Table of mean nearest-neighbour distance and density for crystals of space group Amm2

For 17 crystals of space group Amm2, mean nearest-neighbour distance and density as calculated with PBE using VASP.

| crystal | mean nearest-neighbour distance (Å) | density (g/cm³) |
|---|---|---|
| ZrTi3S5O3 | 2.0827 | 3.41 |
| TiAl | 2.7397 | 3.79 |
| MgZn | 2.8669 | 3.99 |
| AlIn3P3N | 2.2954 | 4.48 |
| Sc2Al3InN6 | 2.0593 | 4.91 |
| Ba8Bi2AsP | 3.4480 | 5.29 |
| NbWO5 | 1.9278 | 6.14 |
| YScSb4 | 3.1255 | 6.59 |
| Hg4SeS3 | 2.6114 | 7.26 |
| Nb6SiC2N3 | 2.2661 | 7.40 |
| ZrTa3Si8 | 2.5373 | 7.66 |
| LaCeNi5Cu5 | 2.5418 | 8.36 |
| ZrHf2Ti3C2N4 | 2.1644 | 8.38 |
| Mn5NiGeSn | 2.5065 | 8.43 |
| Nb3Ru2C2N3 | 2.1950 | 8.53 |
| Ta2Nb3C5 | 2.2718 | 10.01 |
| Zn3TlPt3Sn | 2.6181 | 12.90 |

The largest mean nearest-neighbour distance belongs to Ba8Bi2AsP at 3.4480 Å, the smallest mean nearest-neighbour distance to NbWO5 at 1.9278 Å. Here, knowing mean nearest-neighbour distance says little about density. AlIn3P3N and Ta2Nb3C5 have nearly the same mean nearest-neighbour distance (2.2954 Å, 2.2718 Å) but clearly different density (4.48 g/cm³, 10.01 g/cm³).